**Values of work function, band gap and mean nearest-neighbour distance in films that contain indium**

This entry gives the calculated work function, band gap and mean nearest-neighbour distance for 8 films that contain indium, obtained with PBEsol in the unnamed plane-wave code.

<table>
<tr><th>crystal</th><th>crystal structure</th><th>film</th><th>work function (eV)</th><th>band gap (eV)</th><th>mean nearest-neighbour distance (Å)</th></tr>
<tr><td>InSnBi(100)</td><td>I4mm</td><td>9.0 Å</td><td>3.996</td><td>0.0</td><td>3.21</td></tr>
<tr><td>InBi(101)</td><td>P4/nmm</td><td>10.4 Å</td><td>4.000</td><td>0.0</td><td>3.08</td></tr>
<tr><td>In3Au2Sn(10-11)</td><td>R-3m</td><td>12.0 Å</td><td>4.169</td><td>0.0</td><td>2.80</td></tr>
<tr><td>In4CuAg(110)</td><td>Cmme</td><td>7.0 Å</td><td>4.191</td><td>0.0</td><td>2.72</td></tr>
<tr><td>InAu3BiSb(010)</td><td>P2_1/m</td><td>6.1 Å</td><td>4.443</td><td>0.0</td><td>2.72</td></tr>
<tr><td>Sc3Ga2In5N10(010)</td><td>–</td><td>8 Å, Ga at the surface</td><td>4.893</td><td>0.0</td><td>2.15</td></tr>
<tr><td>In2AgAuO4(11-20)</td><td>P-6m2</td><td>6.6 Å</td><td>4.721</td><td>0.0</td><td>2.05</td></tr>
<tr><td>AlIn2BN4(100)</td><td>I-4</td><td>4.6 Å</td><td>4.224</td><td>0.0</td><td>1.75</td></tr>
</table>

InSnBi(100) shows the largest mean nearest-neighbour distance in the table, at 3.21 Å, while AlIn2BN4(100) shows the smallest mean nearest-neighbour distance, at 1.75 Å. In most pairs of crystals, the one with the larger mean nearest-neighbour distance has the smaller work function. One exception involves Sc3Ga2In5N10(010) and AlIn2BN4(100). The mean nearest-neighbour distance of Sc3Ga2In5N10(010) (2.15 Å) exceeds that of AlIn2BN4(100) (1.75 Å), while its work function (4.893 eV) is larger than that of AlIn2BN4(100) (4.224 eV).